Elastic constant C33 and density in a set of crystals that contain aluminium

This table collects calculated elastic constant C33 and density for 10 crystals that contain aluminium, obtained with LDA in CP2K.

\begin{tabular}{lrrr}
\hline
crystal & structure & C33 (GPa) & density (g/cm³) \\
\hline
ScAlAs2 & P3m1 & 95.37 & 3.7 \\
AlGa3P4 & P-4m2 & 139.72 & 3.8 \\
Al2GaSbP2 & P3m1 & 152.26 & 3.8 \\
Al2InP2N & I-4m2 & 115.83 & 3.9 \\
Al2InSbP2 & I-4m2 & 103.74 & 4.0 \\
YAlN2 & P-6m2 & 319.12 & 4.4 \\
Al2InSb3 & I-4m2 & 78.66 & 4.9 \\
Al2Ga2Sb3As & R3m & 120.68 & 5.0 \\
AlSbTe2Se & R3m & 46.44 & 6.0 \\
AlNiCu & P3m1 & 330.22 & 7.1 \\
\hline
\end{tabular}

In this table, the elastic constant C33 and the density show no clear relation. The elastic constant C33 of AlNiCu, 330.22 GPa, is the highest value in the table, and that of AlSbTe2Se, 46.44 GPa, is the lowest.